## Mean nearest-neighbour distance and surface energy for films with (001) faces that contain carbon

We calculated the mean nearest-neighbour distance and surface energy of 13 films with (001) faces that contain carbon with PET-OMat-S, using UPET 0.3.1, and the results are listed below.

| crystal | crystal structure | film | mean nearest-neighbour distance (Å) | surface energy (J/m²) |
|---|---|---|---|---|
| SiC(001) | rock salt | 12.2 Å | 2.014 | 1.2 |
| Ti2VC3(001) | Immm | 9.0 Å | 2.056 | 3.2 |
| Ti2C(001) | Fd-3m | 4.3 Å | 2.096 | 1.8 |
| Ta2VC3(001) | Immm | 4.7 Å | 2.146 | 3.1 |
| Hf2TiC3(001) | Immm | 9.6 Å | 2.163 | 3.1 |
| Nb3CN2(001) | Immm | 4.7 Å | 2.172 | 1.7 |
| NbC(001) | rock salt | 11.1 Å | 2.177 | 1.1 |
| Ta2NbC3(001) | Immm | 4.8 Å | 2.191 | 3.1 |
| Zr2TiC3(001) | Immm | 4.9 Å | 2.193 | 3.0 |
| HfTa2C3(001) | Immm | 19.2 Å | 2.226 | 3.3 |
| ZrHf2C3(001) | Immm | 4.9 Å | 2.255 | 3.5 |
| HfC(001) | rock salt | 13.9 Å | 2.283 | 1.7 |
| ZrC(001) | rock salt | 18.8 Å | 2.319 | 1.6 |

We do not see any clear link between surface energy and mean nearest-neighbour distance for these crystals. The surface energy ranges from 1.1 J/m² for NbC(001) up to 3.5 J/m² for ZrHf2C3(001).